### Calculated shear modulus and longitudinal speed of sound of crystals of space group I-42m

For each of 13 crystals of space group I-42m, the workflow calculated the shear modulus and longitudinal speed of sound with PET-OMat-S, using UPET. The results are collected in the following table.

| crystal | shear modulus (GPa) | longitudinal speed of sound (km/s) |
|---|---|---|
| Al2GaBN4 | 145 | 9.9 |
| Li2FeSiO4 | 61 | 6.3 |
| Zn2Al2Pd5Pt7 | 52 | 4.2 |
| AlCo4Si3Ge4 | 47 | 5.6 |
| Si2GeSn5 | 28 | 4.1 |
| Al2GaInSb4 | 25 | 4.1 |
| In4SbAsP2 | 25 | 4.0 |
| GaAgHg2S4 | 18 | 3.6 |
| Mg2AlCuTe4 | 17 | 3.8 |
| Ga2NiSe4 | 15 | 3.2 |
| NbCu3Se4 | 15 | 3.9 |
| CoCu2PbSe4 | 12 | 3.4 |
| Rb3SbSe4 | 2 | 2.2 |

For most pairs of crystals in the table, the one whose longitudinal speed of sound is higher also has the higher shear modulus. The tendency does not hold for NbCu3Se4 and GaAgHg2S4. Here the crystal with the higher longitudinal speed of sound is NbCu3Se4 (3.9 km/s against 3.6 km/s), but the shear modulus of NbCu3Se4 (15 GPa) is lower than that of GaAgHg2S4 (18 GPa). Of the crystals in the table, Al2GaBN4 has the highest shear modulus, at 145 GPa, and Rb3SbSe4 the lowest shear modulus, at 2 GPa.